Listed below are the band gaps of 10 crystals of space group R-3, as obtained from calculations at the PBE level with Quantum ESPRESSO. Unlike the other columns, the mean atomic mass is not a result of the calculations but is obtained from the formula of each crystal.

```
crystal	mean atomic mass (u)	band gap (eV)
LiRhF6	28.0	0.0
La2TiRuO6	52.3	0.9
CaLa2SnO6	53.3	3.8
CsAuC2N2	63.7	3.7
AlGa3O6	33.2	3.0
La2ZnNiSe6	87.6	0.0
MgTiB2O6	19.0	2.9
CaLi3MnP3	26.1	0.5
La2CuSnO6	55.6	0.0
CaLa2MoO6	51.0	0.0
```

No consistent tendency in the mean atomic mass can be read from the band gap for this set of crystals. As is usual for PBE, the calculated band gaps are expected to be smaller than measured ones.